### Crystals of the CsCl type: band gaps

For this table we took 10 crystals of the CsCl type and ran HSE06 calculations in the unnamed code to get their band gaps. The mean atomic mass was simply worked out from each formula and was not part of the calculated results.

```
crystal  mean atomic mass (u)  band gap (eV)
LiF                     12.97          10.07
CsCl                    84.18           6.60
LiBr                    43.42           4.17
CsH                     66.96           3.62
NaI                     74.95           3.24
BaS                     84.70           2.44
BaTe                   132.47           1.48
LiH                      3.97           1.41
AgBr                    93.89           1.31
ZnCu                    64.46           0.00
```

Here band gap did not follow mean atomic mass in either direction in any clear way. CsCl had a mean atomic mass of 84.18 u and BaS one of 84.70 u, nearly equal, yet the band gap of CsCl was 6.60 eV and that of BaS was 2.44 eV.